# Computed distance to the site's neighbours, change in volume per atom and maximum gap near the Fermi level of point defects in crystals that contain copper

For 11 point defects in crystals that contain copper, the distance to the site's neighbours, change in volume per atom and maximum gap near the Fermi level listed in the table are results of calculations carried out with the unnamed code at the r2SCAN+D4 level.

| crystal | crystal structure | defect | mean distance to neighbours (Å) | change in volume (%) | max. gap near the Fermi level (eV) |
|---|---|---|---|---|---|
| Al2CuAgTe4 | I-4 | P-doped, cell of 32 atoms | 2.33 | −2.3 | 1.667 |
| CdCuAgSiTe4 | I-4 | Au-doped, cell of 40 atoms | 2.74 | −0.9 | 0.587 |
| CuInS2 | I-42d | Se-doped, cell of 32 atoms | 2.68 | 2.5 | 0.663 |
| CaCu2S2 | P-3m1 | O-doped, cell of 45 atoms | 2.42 | 0.4 | 1.571 |
| Cu3PSe4 | Pmn2_1 | S-doped, cell of 32 atoms | 2.23 | −1.1 | 0.444 |
| LaCuO2 | R-3m | 12.5% Cd | 2.13 | 1.5 | 1.575 |
| CuBS2 | I-42d | 10% Zn | 2.30 | 0.5 | 1.829 |
| InCuSe2 | I-42d | 10% As | 2.63 | 0.0 | 0.429 |
| AlGaCu2S4 | I-42m | As-doped, cell of 32 atoms | 2.35 | 1.1 | 1.005 |
| ZnCu2SiSe4 | Pmn2_1 | 12.5% Cd | 2.63 | 0.8 | 0.954 |
| BaCu2O2 | I4_1/amd | Ag-doped, cell of 30 atoms | 2.08 | 1.0 | 1.669 |

P-doped Al2CuAgTe4 has the smallest change in volume per atom in the table, −2.3 %, whereas that of Se-doped CuInS2, 2.5 %, is the largest. Knowing the change in volume per atom of a crystal in this set says little about its maximum gap near the Fermi level, since the two vary without any evident pattern. A mean change in volume per atom of 1.1 % is found for the 4 crystals that contain sulfur, whereas the others reach an average of −0.1 %.